For 15 crystals of three elements, the volume per atom, formation energy and density were calculated with PBE+D3(BJ) using the unnamed code, and the results are collected below. The mean atomic mass was obtained from the formula of each crystal, not calculated.

```
crystal   structure  volume per atom (Å³)  mean atomic mass (u)  formation energy (eV/atom)  density (g/cm³)
CdSnO2         Imma                17.045                  65.8                      -1.040            6.409
TaPBr8         P2/m                28.890                  85.1                      -0.778            4.892
AlB2P3        P-6m2                15.385                  23.6                       0.059            2.546
Y2GeI2         R-3m                31.691                 100.8                      -1.460            5.284
Zn2BiBr         R3m                30.447                 104.9                      -0.102            5.722
AuBiCl4        Cmmm                28.770                  91.3                      -0.674            5.269
ZnPtSb3        I4mm                21.347                 125.1                       0.024            9.735
Ga2CdSb2       Cmmm                23.826                  99.1                       0.134            6.905
WSnS4         P-3m1                19.585                  71.8                      -0.496            6.088
Bi3Te2Se       P3m1                32.060                 160.2                      -0.243            8.297
Ga2TeSe       P-6m2                27.279                  86.5                      -0.407            5.266
In3B5N8        P3m1                11.450                  31.9                       0.192            4.628
Al3B5As8         Pm                16.187                  45.9                       0.188            4.708
NbWS4            Cm                17.810                  67.5                      -1.066            6.293
Hf3SeS5        P31m                22.157                  86.1                      -1.632            6.452
```

In most cases, the higher the mean atomic mass, the larger the volume per atom. Exceptions exist. One is ZnPtSb3, whose mean atomic mass of 125.1 u is higher than the 85.1 u of TaPBr8, while its volume per atom of 21.347 Å³ is smaller than the 28.890 Å³ of TaPBr8. Of all entries, Bi3Te2Se has the largest volume per atom, at 32.060 Å³, and In3B5N8 the smallest volume per atom, at 11.450 Å³.